## Computed surface energy, band gap, mean nearest-neighbour distance and ionisation energy for films that contain indium

The surface energy, band gap, mean nearest-neighbour distance and ionisation energy of 10 films that contain indium were computed with PBEsol. The unnamed code was used for all runs, and the table shows the results.

```
crystal          crystal structure    film  surface energy (J/m²)  band gap (eV)  mean nearest-neighbour distance (Å)  ionisation energy (eV)
Sc2InN3(10-10)               P-3m1  11.1 Å                  2.922           0.33                                2.118                     3.7
ScZnInO4(11-20)                R3m   8.5 Å                  1.122           1.89                                1.985                     5.4
La2ScInO6(010)              P2_1/c  11.7 Å                  1.104           2.88                                2.132                     5.7
AlGaIn3P5(010)                  Cm   8.1 Å                  0.759           1.24                                2.401                     5.4
GaInF6(11-20)                  R-3  12.9 Å                  0.700           3.15                                1.896                     9.7
In2PN(110)                  Pmc2_1  13.3 Å                  0.675           0.49                                2.223                     5.2
AlInAs2(11-20)                 R3m  12.5 Å                  0.627           0.98                                2.489                     5.1
InHgPSe(11-20)                 R3m   6.3 Å                  0.459           1.03                                2.515                     5.4
GaIn2As3(11-20)               P3m1   4.2 Å                  0.457           1.52                                2.497                     5.2
In5Bi2P3(100)                I-4m2   8.8 Å                  0.430           0.15                                2.611                     4.3
```

The largest band gap belongs to GaInF6(11-20), at 3.15 eV. The smallest belongs to In5Bi2P3(100), at 0.15 eV. Crystals with a higher ionisation energy mostly have a larger band gap as well. InHgPSe(11-20) and GaIn2As3(11-20) go against this. InHgPSe(11-20) has a higher ionisation energy (5.4 eV against 5.2 eV), yet its band gap is smaller (1.03 eV against 1.52 eV).